We report the density of states near the Fermi level, density and lattice parameter a of 8 crystals of space group P4/mmm that contain sulfur, calculated at the PBEsol level with GPAW 26.7.0. Calculations of this kind do not show whether all of these crystals can be made, and some exist only on paper.

| crystal | DOS within 0.2 eV of the Fermi level (states/eV per atom) | density (g/cm³) | a (Å) |
|---|---|---|---|
| LaTi2S4I | 0.57 | 4.0 | 4.696 |
| In2TeS | 0.36 | 6.3 | 4.172 |
| Ga2TeS | 0.32 | 5.9 | 3.916 |
| Al2TeS | 0.35 | 4.2 | 3.906 |
| Na4ReSN2 | 0.18 | 4.2 | 3.881 |
| Mg3Cu2P2S | 0.43 | 3.9 | 3.736 |
| Zn4Se3S | 0.30 | 6.2 | 3.682 |
| Cd2Hg2SO3 | 0.13 | 9.5 | 3.559 |

Among all entries, LaTi2S4I has the largest lattice parameter a at 4.696 Å, while Cd2Hg2SO3 has the smallest at 3.559 Å. Where the density of states near the Fermi level is higher, the lattice parameter a is usually larger too. For Mg3Cu2P2S and Ga2TeS, the trend is reversed: 0.43 states/eV per atom against 0.32 states/eV per atom in density of states near the Fermi level, but 3.736 Å against 3.916 Å in lattice parameter a, so the lattice parameter a of Mg3Cu2P2S is smaller. Replacing one element by its heavier group neighbour raises lattice parameter a each time: Al2TeS 3.906 Å, Ga2TeS 3.916 Å, In2TeS 4.172 Å.